# Data on work function and density of states near the Fermi level for films with (10-10) faces

The table lists work function and density of states near the Fermi level for 10 films with (10-10) faces, calculated with PBE in VASP. The calculations used structures previously relaxed with PBEsol.

\begin{tabular}{lrrrr}
\hline
crystal & crystal structure & film & work function (eV) & DOS within 0.2 eV of the Fermi level (states/eV per atom) \\
\hline
La(10-10) & – & 10 Å, La at the surface & 3.1 & 1.9 \\
Tc(10-10) & hcp & 7.1 Å & 4.5 & 1.1 \\
FeCo(10-10) & R-3m & 5.7 Å & 4.5 & 1.1 \\
Ta2C(10-10) & – & 11 Å, Ta at the surface & 3.6 & 0.7 \\
CrTe(10-10) & NiAs type & 14.0 Å & 4.5 & 0.6 \\
NbN(10-10) & NiAs type & 7.7 Å & 3.6 & 0.5 \\
GaCdNiSn(10-10) & – & 7 Å, Ga at the surface & 4.0 & 0.4 \\
Nb2CN(10-10) & P-3m1 & 10.4 Å & 3.5 & 0.4 \\
LiCdCu2(10-10) & P6\_3/mmc & 7.3 Å & 4.2 & 0.4 \\
HfTa2C3(10-10) & P-3m1 & 11.0 Å & 4.4 & 0.3 \\
\hline
\end{tabular}

HfTa2C3(10-10) has the lowest density of states near the Fermi level in the table, at 0.3 states/eV per atom. The highest density of states near the Fermi level, 1.9 states/eV per atom, is found for La(10-10). Sorting the entries by density of states near the Fermi level does not bring the work function into any clear order.